Below are the surface energy, ionisation energy, electron affinity and band gap for 7 films that contain aluminium, calculated with PBEsol as implemented in Quantum ESPRESSO.

\begin{tabular}{lrrrrrr}
\hline
crystal & crystal structure & film & surface energy (J/m²) & ionisation energy (eV) & electron affinity (eV) & band gap (eV) \\
\hline
YAlO3(100) & Pnma & 8.0 Å & 1.60 & 6.327 & 2.81 & 3.5 \\
NbAlO4(010) & P2\_12\_12 & 4.9 Å & 1.10 & 6.581 & 3.97 & 2.6 \\
AlGa3AsP3(11-20) & R3m & 5.8 Å & 0.90 & 5.380 & 5.09 & 0.3 \\
Al3Ga2As3P2(100) & Imm2 & 7.9 Å & 0.82 & 5.294 & 4.30 & 1.0 \\
AlInP2(11-20) & R3m & 4.0 Å & 0.66 & 5.741 & 3.78 & 2.0 \\
AlIn3P4(11-20) & P3m1 & 8.1 Å & 0.64 & 5.508 & 3.79 & 1.7 \\
Al2Ga2InAs5(100) & I-4m2 & 4.1 Å & 0.57 & 5.184 & 3.84 & 1.3 \\
\hline
\end{tabular}

Crystals with a higher ionisation energy tend to have a higher surface energy as well, though the trend is not strict. One pair that goes against the trend is AlInP2(11-20) and AlGa3AsP3(11-20). The ionisation energy is 5.741 eV for AlInP2(11-20) and 5.380 eV for AlGa3AsP3(11-20), while the surface energy is 0.66 J/m² and 0.90 J/m², so the surface energy of AlInP2(11-20) is lower despite its higher ionisation energy. Taking only the 3 crystals that contain indium, the average surface energy is 0.62 J/m², compared with 1.10 J/m² for those that do not.